Calculations with PET-OMat-S, run in UPET 0.3.1, supplied the lattice parameter a and lattice parameter b of the 10 crystals of space group P2_1/c that contain iridium collected in the table below.

| crystal | a (Å) | b (Å) |
|---|---|---|
| IrMoO4 | 5.63 | 4.6271 |
| IrWO4 | 5.62 | 4.6561 |
| TiIrO4 | 5.60 | 4.6618 |
| TaIrO4 | 5.71 | 4.8686 |
| NiIrGe2 | 6.89 | 6.1271 |
| IrAs2 | 6.14 | 6.1491 |
| PdIrGe2 | 7.29 | 6.3033 |
| Al9Ir2 | 6.42 | 6.4517 |
| GaIr2Ge | 6.20 | 6.8311 |
| IrBi2 | 7.02 | 6.8957 |

TiIrO4 has the smallest lattice parameter a in the table (5.60 Å), and PdIrGe2 the largest (7.29 Å). As a rule, crystals with a larger lattice parameter b here also have a larger lattice parameter a, though the pattern is not without exceptions. Not every crystal follows suit. Although TiIrO4 exceeds IrMoO4 in lattice parameter b, with 4.6618 Å against 4.6271 Å, its lattice parameter a of 5.60 Å is smaller than that of IrMoO4, which is 5.63 Å. A second exception involves GaIr2Ge and NiIrGe2: GaIr2Ge has the larger lattice parameter b, 6.8311 Å against 6.1271 Å, yet its lattice parameter a is smaller, at 6.20 Å compared with 6.89 Å for NiIrGe2. Taken as a group, the 4 crystals that contain oxygen reach an average lattice parameter a of 5.64 Å, whereas the rest average 6.66 Å.